Collected below are 11 point defects in crystals that contain ruthenium and their change in volume per atom and distance to the site's neighbours, each value the result of a PET-OMat-S calculation in UPET 0.3.1.

\begin{tabular}{lrrrr}
\hline
crystal & crystal structure & defect & change in volume (\%) & mean distance to neighbours (Å) \\
\hline
RuSi & P2\_13 & 25\% Fe & -3.8 & 2.6616 \\
Ru5Mo & P-6m2 & 20\% Co & -3.0 & 2.6369 \\
NiRu2 & P-3m1 & 12.5\% Co & -2.3 & 2.6074 \\
Ba2LaRuO6 & R-3 & Ca-doped, cell of 40 atoms & -1.6 & 2.3269 \\
Al4CuRu & P4/mmm & 3.12\% Zn & -0.1 & 2.7763 \\
Al6Cu3IrRu4 & Amm2 & 16.7\% Ga & 0.4 & 2.7956 \\
Al2Ru & Fddd & Re-doped, cell of 24 atoms & 0.5 & 2.6635 \\
RhRu5 & Pmm2 & 10\% Pt & 1.1 & 2.7309 \\
VFeRu2 & Heusler & 12.5\% Ta & 1.3 & 2.6505 \\
RuTe2 & Pa-3 & Sb-doped, cell of 24 atoms & 5.7 & 2.9798 \\
RuSe2 & Pa-3 & Bi-doped, cell of 24 atoms & 6.9 & 2.8333 \\
\hline
\end{tabular}

As a rule, distance to the site's neighbours and change in volume per atom rise together in this table. Not every pair fits. With a distance to the site's neighbours of 2.7763 Å, Al4CuRu with 3.12% Zn is ahead of VFeRu2 with 12.5% Ta at 2.6505 Å, but its change in volume per atom of −0.1 % is smaller than the 1.3 % of VFeRu2 with 12.5% Ta. Take RuSi with 25% Fe and Re-doped Al2Ru. Their distances to the site's neighbours almost coincide at 2.6616 Å and 2.6635 Å, but their changes in volume per atom, −3.8 % and 0.5 %, are clearly apart.